**Calculated effective electron mass, density and shear modulus of crystals that contain antimony**

For 11 crystals that contain antimony I computed the effective electron mass, density and shear modulus with PBE in GPAW. The table gives the results.

\begin{tabular}{lrrrr}
\hline
crystal & structure & electron mass (mₑ) & density (g/cm³) & shear modulus (GPa) \\
\hline
Al2InSb3 & P3m1 & 0.04 & 4.628 & 26 \\
Al2InSbAs2 & I-4m2 & 0.05 & 4.423 & 31 \\
Al2GaSbAs2 & Cm & 0.06 & 4.256 & 35 \\
Al3SbAs2 & P3m1 & 0.09 & 3.802 & 35 \\
Al4SbAs3 & P-43m & 0.13 & 3.755 & 36 \\
Al4SbAsP2 & P-42m & 0.20 & 3.216 & 39 \\
K2Ca2SbAs & P4mm & 0.23 & 2.676 & 10 \\
Al4SbP3 & Amm2 & 0.31 & 2.913 & 41 \\
K2NbSbO6 & Fm-3m & 0.34 & 5.006 & 114 \\
PbSbAsO6 & P312 & 0.37 & 6.490 & 47 \\
ScPtSb & half-Heusler & 1.15 & 9.228 & 53 \\
\hline
\end{tabular}

The shear modulus ranges from 10 GPa for K2Ca2SbAs to 114 GPa for K2NbSbO6. The shear modulus and the effective electron mass tend to go together: a higher shear modulus mostly comes with a larger effective electron mass. This does not hold for Al2GaSbAs2 and K2Ca2SbAs. With 35 GPa against 10 GPa, Al2GaSbAs2 has the higher shear modulus, yet its effective electron mass is smaller: 0.06 mₑ against 0.23 mₑ. The 7 crystals that contain arsenic have a mean shear modulus of 33 GPa, the others one of 58 GPa.